Isotopically pure lattice thermal conductivity at 300 K, maximum zone-centre phonon frequency without LO shift and lattice parameter a of crystals of space group P3m1 that contain tellurium from calculation

Below are the calculated isotopically pure lattice thermal conductivity at 300 K, maximum zone-centre phonon frequency without LO shift and lattice parameter a of 7 crystals of space group P3m1 that contain tellurium. All values come from PBEsol calculations in VASP 6.6.1.

| crystal | lattice thermal conductivity at 300 K, single isotopes (W/(m K)) | max. phonon at Γ, no LO shift (cm⁻¹) | a (Å) |
|---|---|---|---|
| Cd3HgTe4 | 2.18 | 156.13 | 4.5904 |
| Mg2Zn2TeS3 | 5.15 | 389.07 | 4.0002 |
| Zn3Te2S | 7.90 | 299.60 | 4.1350 |
| Mg2TeSe | 8.31 | 291.83 | 4.3866 |
| Zn2TeS | 9.63 | 297.50 | 4.0437 |
| Zn3TeS2 | 10.70 | 328.26 | 3.9598 |
| Zn2BeTeSe2 | 19.24 | 521.79 | 3.9826 |

The isotopically pure lattice thermal conductivity at 300 K ranges from 2.18 W/(m K) for Cd3HgTe4 to 19.24 W/(m K) for Zn2BeTeSe2. In general, the isotopically pure lattice thermal conductivity at 300 K is lower where the lattice parameter a is larger. Mg2TeSe and Mg2Zn2TeS3 run against this tendency. The lattice parameter a is 4.3866 Å for Mg2TeSe and 4.0002 Å for Mg2Zn2TeS3, but the isotopically pure lattice thermal conductivity at 300 K of Mg2TeSe, 8.31 W/(m K), is higher than that of Mg2Zn2TeS3, 5.15 W/(m K). Zn3TeS2 and Zn2BeTeSe2 have almost the same lattice parameter a (3.9598 Å and 3.9826 Å) but clearly different isotopically pure lattice thermal conductivity at 300 K (10.70 W/(m K) and 19.24 W/(m K)).